## Computed densities of states near the Fermi level of selected crystals with the rutile structure

Calculations with WC in FLEUR MaX-R8.1 supplied the densities of states near the Fermi level shown below for 6 crystals with the rutile structure. The geometries were taken from an earlier relaxation with PBE. The column of mean atomic mass is fixed by the formula of each crystal and is not a computed result.

```
crystal,DOS within 0.2 eV of the Fermi level (states/eV per atom),mean atomic mass (u)
FeBr2,1.408,72
RuO2,0.589,44
NbO2,0.518,42
VO2,0.516,28
Ti2N,0.496,37
Hf2N,0.426,124
```

No crystal in the table exceeds the density of states near the Fermi level of FeBr2, which is 1.408 states/eV per atom, and none falls below that of Hf2N, which is 0.426 states/eV per atom. The mean atomic mass and the density of states near the Fermi level show no clear relation in this table.